Films that contain rhodium and their calculated surface energy, density of states near the Fermi level and net spin moment per atom

Calculations with PBEsol in VASP supply the surface energy, density of states near the Fermi level and net spin moment per atom of 14 films that contain rhodium, and these values make up the table below.

| crystal | crystal structure | film | surface energy (J/m²) | DOS within 0.2 eV of the Fermi level (states/eV per atom) | net moment per atom (μB) |
|---|---|---|---|---|---|
| MnRh2Ge(110) | Heusler | 8.5 Å | 1.63 | 0.6 | 1.075 |
| MnRh2Sn(110) | Heusler | 6.6 Å | 1.66 | 0.7 | 1.110 |
| Fe2CoRh(110) | P4/mmm | 8.2 Å | 2.41 | 0.8 | 2.138 |
| FeRh(110) | CsCl type | 8.4 Å | 2.24 | 0.9 | 2.097 |
| VRh2Sn(100) | I4/mmm | 4.0 Å | 1.90 | 0.9 | 0.000 |
| AlCo2Rh(110) | Pmmm | 4.2 Å | 1.85 | 1.0 | 0.896 |
| MnRh(110) | CsCl type | 10.6 Å | 2.27 | 1.1 | 2.038 |
| CoRh(100) | C2/m | 4.2 Å | 2.28 | 1.2 | 1.312 |
| Co2Rh(10-10) | P-3m1 | 8.9 Å | 2.40 | 1.3 | 1.254 |
| Co3Rh(311) | Cu3Au type | 4.3 Å | 2.70 | 1.3 | 1.617 |
| EuRh2As2(100) | I4/mmm | 4.0 Å | 1.21 | 1.5 | 1.352 |
| Co2Rh2Ru(110) | I4/mmm | 3.7 Å | 2.84 | 1.5 | 0.879 |
| Co4Rh(010) | Immm | 5.2 Å | 2.88 | 1.7 | 1.575 |
| CoPt2Rh(010) | C2/m | 5.4 Å | 2.44 | 1.7 | 0.890 |

- No clear tendency links the net spin moment per atom with the surface energy in this set of crystals.
- The largest net spin moment per atom in the table belongs to Fe2CoRh(110) (2.138 μB), the smallest to VRh2Sn(100) (0.000 μB).
- With net spin moments per atom of 0.896 μB and 0.879 μB, AlCo2Rh(110) and Co2Rh2Ru(110) are almost alike in this respect, yet the surface energy is 1.85 J/m² for the one and 2.84 J/m² for the other.